### Computed shear modulus and elastic constant C33 for a set of crystals that contain palladium

The table lists the shear modulus and elastic constant C33 of 9 crystals that contain palladium. All values were calculated with PBE in CP2K.

| crystal | shear modulus (GPa) | C33 (GPa) |
|---|---|---|
| YPd2Si2 (I4/mmm) | 54 | 216 |
| BaPd2AsP (P4mm) | 28 | 76 |
| PdW (P4/mmm) | 109 | 388 |
| SrGa2Pd2 (I4/mmm) | 15 | 79 |
| Li2PdH4 (I4/mmm) | 13 | 65 |
| CoPd2Si6 (I4/mmm) | 38 | 169 |
| MnPd (P4/mmm) | 50 | 164 |
| Pd8PI (P-4) | 32 | 132 |
| PdPtSe2 (P-3m1) | 10 | 156 |

The data show a tendency for the shear modulus and the elastic constant C33 to move together. A crystal with a higher shear modulus mostly has a higher elastic constant C33. BaPd2AsP runs against this tendency when compared with PdPtSe2. Its shear modulus is higher, with 28 GPa as opposed to 10 GPa. Its elastic constant C33, however, is lower, with 76 GPa as opposed to 156 GPa. At 388 GPa, the elastic constant C33 of PdW is the highest in the set. At 65 GPa, that of Li2PdH4 is the lowest.